### Density of states near the Fermi level and volume per atom computed for crystals that contain hafnium

Calculations with PBEsol in GPAW gave the density of states near the Fermi level and volume per atom of the 11 crystals that contain hafnium listed here.

| crystal | structure | DOS within 0.2 eV of the Fermi level (states/eV per atom) | volume per atom (Å³) |
|---|---|---|---|
| Hf2PC | R-3m | 0.3 | 14.828 |
| Hf2Si2Ge3C | Amm2 | 0.5 | 19.524 |
| HfTaNbC3 | P3m1 | 0.3 | 11.384 |
| HfRuN2 | P4/mmm | 0.7 | 10.625 |
| Zr3HfSi4 | Pm | 0.2 | 17.152 |
| HfAu | CsCl type | 1.2 | 19.030 |
| HfCrFe2 | P4/mmm | 1.1 | 12.818 |
| HfTi2TaSi4 | Pm | 0.5 | 15.183 |
| Zr2HfCN2 | P-3m1 | 0.3 | 11.986 |
| Hf2TiN3 | P-3m1 | 0.3 | 10.784 |
| Hf2VCN2 | I4mm | 0.5 | 10.925 |

No clear relation between the volume per atom and the density of states near the Fermi level appeared in this table. The volume per atom ranged from 10.625 Å³ for HfRuN2 to 19.524 Å³ for Hf2Si2Ge3C.